Results for point defects in crystals that contain silicon: gap between filled and empty levels, change in volume per atom and distance to the site's neighbours

Runs in the unnamed plane-wave code with HISS gave the gap between filled and empty levels, change in volume per atom and distance to the site's neighbours of the 17 point defects in crystals that contain silicon listed in the table.

```
crystal      crystal structure                      defect  gap between filled and empty levels (eV)  change in volume (%)  mean distance to neighbours (Å)
SiO2                    rutile                      25% Se                                       3.7                11.489                             1.95
CaSiO3        cubic perovskite  Bi-doped, cell of 40 atoms                                       1.3                 8.873                             2.03
WSi2                    P6_222                    16.7% Sn                                       0.3                 7.739                             2.70
CdSiSnO5                  C2/c  In-doped, cell of 32 atoms                                       2.0                 3.760                             2.00
TiFe4Si3                P4/mmm  Sn-doped, cell of 32 atoms                                       1.6                 2.763                             2.44
CuAgHgSiSe4                I-4  Bi-doped, cell of 32 atoms                                       0.0                 2.090                             2.83
HfSiO4                I4_1/amd  Pd-doped, cell of 48 atoms                                       3.5                 1.838                             1.84
Si2N2O                  Cmc2_1  Co-doped, cell of 40 atoms                                       2.4                 1.806                             1.85
SiC                     P6_3mc                    4.17% Mo                                       1.5                 1.613                             2.01
Y2Si2O7                 P2_1/m  Sb-doped, cell of 44 atoms                                       2.6                 1.573                             1.93
CdSiP2                   I-42d  Pb-doped, cell of 40 atoms                                       0.9                 1.534                             2.78
Si3N4                   P6_3/m  Pd-doped, cell of 42 atoms                                       2.2                 1.478                             1.96
Si                        Cmcm  Mo-doped, cell of 36 atoms                                       1.0                 1.306                             2.46
In2Si2O7                  C2/m  Hg-doped, cell of 33 atoms                                       1.9                 1.007                             2.27
BaSi2                     Pnma  Mn-doped, cell of 24 atoms                                       0.7                 0.251                             2.61
Ag2SiTe3                Cmc2_1  Au-doped, cell of 36 atoms                                       1.6                −0.427                             2.75
SiSn6O8                  F-43m                    16.7% Ge                                       2.6                −2.169                             1.85
```

The table showed a tendency for the gap between filled and empty levels to be smaller in crystals whose distance to the site's neighbours was larger. Au-doped Ag2SiTe3 and Mo-doped Si were one exception. Although Au-doped Ag2SiTe3 had the larger distance to the site's neighbours (2.75 Å, against 2.46 Å for Mo-doped Si), its gap between filled and empty levels of 1.6 eV was larger than the 1.0 eV of Mo-doped Si.